### Computed band gaps of crystals that contain germanium

For 10 crystals that contain germanium, the following table gives the band gaps. These values come from calculations with RS-DDH, carried out in VASP. It should be kept in mind that the geometries come from a prior relaxation with r2SCAN. While the other values are calculated, the mean atomic mass simply follows from the chemical formula of each crystal.

```
crystal,structure,band gap (eV),mean atomic mass (u)
TaIrGe,half-Heusler,1.274,148.60
NbRhGe,half-Heusler,0.931,89.48
Ba2GeO4,I4/mmm,4.801,58.76
AlGeP,P3m1,1.160,43.53
ZnGeN2,Pna2_1,3.303,41.51
GeO2,Fd-3m,7.658,34.88
GeN2,Pa-3,3.820,33.55
TiGe3O8,P-4m2,7.893,32.81
TiGeO4,F-43m,8.211,30.75
Ti3GeO8,P-4m2,6.871,28.69
```

A general trend links the two properties, in that a larger band gap usually comes with a lower mean atomic mass. A counterexample is provided by Ba2GeO4, whose band gap of 4.801 eV is larger than the 3.303 eV of ZnGeN2, while its mean atomic mass (58.76 u) is nevertheless higher than the 41.51 u of ZnGeN2.